**Table of band gaps for crystals of space group P1 that contain oxygen**

Below are band gaps for 9 crystals of space group P1 that contain oxygen. They come from calculations with r2SCAN, carried out in VASP 6.6.1. The structures used here come from earlier relaxations with PBEsol. The mean atomic masses were worked out from the formulas alone.

```
crystal         mean atomic mass (u)  band gap (eV)
SiCO4                             17          7.101
NaCa2LiSi2H2O8                    19          5.462
SiGeC2O8                          21          5.403
GeCO4                             25          4.756
Mg4ZnCdO6                         31          2.535
ZrHfTi2O8                         41          3.278
YScTa2O8                          52          3.766
Hf2TiNbO8                         52          0.000
BaPb2As2O8                        64          3.794
```

Crystals with a larger band gap tend to have a lower mean atomic mass, though not in every case. BaPb2As2O8 and Mg4ZnCdO6 go against this tendency. BaPb2As2O8 has the larger band gap (3.794 eV against 2.535 eV), yet its mean atomic mass is higher (64 u against 31 u). The largest band gap in the table belongs to SiCO4 (7.101 eV), the smallest to Hf2TiNbO8 (0.000 eV). For the 3 entries that contain silicon, the mean band gap is 5.989 eV. The remaining entries give 3.022 eV.